## Computed mean nearest-neighbour distance, formation energy and band gap of crystals of space group Pnma

The values of mean nearest-neighbour distance, formation energy and band gap below were calculated, not measured. They cover 12 crystals of space group Pnma and were obtained with r2SCAN in VASP.

```
crystal  mean nearest-neighbour distance (Å)  formation energy (eV/atom)  band gap (eV)
BaCl2                                 3.1259                      −2.932           5.57
TiO2                                  1.8297                      −3.297           3.55
PbZrO3                                2.1943                      −2.755           3.15
InBiO3                                2.1865                      −1.564           2.99
Na2S                                  2.7591                      −1.252           2.94
Cs2O                                  2.7431                      −1.081           2.16
NaSbO3                                2.0412                      −1.808           2.06
TlAgSe                                2.8628                      −0.312           0.90
Al2Ru                                 2.5600                      −0.684           0.00
HfPdSi                                2.5613                      −0.988           0.00
LaGe                                  2.9321                      −0.939           0.00
PtSi                                  2.4183                      −0.690           0.00
```

Crystals with a higher formation energy mostly have a smaller band gap. One exception involves TlAgSe and HfPdSi. Of the two, TlAgSe has the higher formation energy, −0.312 eV/atom to −0.988 eV/atom. Its band gap, at 0.90 eV, is larger than the 0.00 eV of HfPdSi. For the formation energy, TiO2 marks the low end of the table and TlAgSe the high end. For the 5 crystals that contain oxygen, the mean formation energy is −2.101 eV/atom. For the rest it is −1.114 eV/atom.